## Table of minimum direct gap and mean nearest-neighbour distance for a set of single layers

This report covers 14 single layers. Their minimum direct gap and mean nearest-neighbour distance were obtained from r2SCAN+D3(BJ) calculations carried out in GPAW 26.7.0 and are given in the following table.

| crystal | minimum direct gap (eV) | mean nearest-neighbour distance (Å) |
|---|---|---|
| CdPbTe2 | 1.231 | 2.8730 |
| BiSbSe3 | 1.272 | 2.8538 |
| Tl2Pt4Bi3I3 | 1.458 | 2.7557 |
| ZnSnTe2 | 1.473 | 2.7007 |
| In2Te5 | 1.590 | 2.8051 |
| Mo2Se3S | 1.604 | 2.4634 |
| Bi2TeSe2 | 1.661 | 2.9374 |
| GeS2 | 2.090 | 2.2356 |
| GaInSe2 | 2.141 | 2.5541 |
| Ga4TeSe3 | 2.147 | 2.4690 |
| GaInTeSe | 2.232 | 2.6281 |
| Ga3InSe4 | 2.385 | 2.4759 |
| ZnI2 | 3.449 | 2.6248 |
| B4PN3 | 3.923 | 1.5082 |

The table shows a tendency for the mean nearest-neighbour distance to decrease as the minimum direct gap increases, though not without exceptions. The comparison of GaInTeSe with Mo2Se3S runs against this tendency. Although the minimum direct gap of GaInTeSe is larger, at 2.232 eV compared with 1.604 eV, its mean nearest-neighbour distance of 2.6281 Å is larger than the 2.4634 Å of Mo2Se3S. Likewise, ZnI2 has a larger minimum direct gap than GeS2 (3.449 eV and 2.090 eV, respectively), while the mean nearest-neighbour distance of ZnI2, 2.6248 Å, is larger than the value of 2.2356 Å found for GeS2. Among all entries, the minimum direct gap is largest for B4PN3, with 3.923 eV, and smallest for CdPbTe2, with 1.231 eV.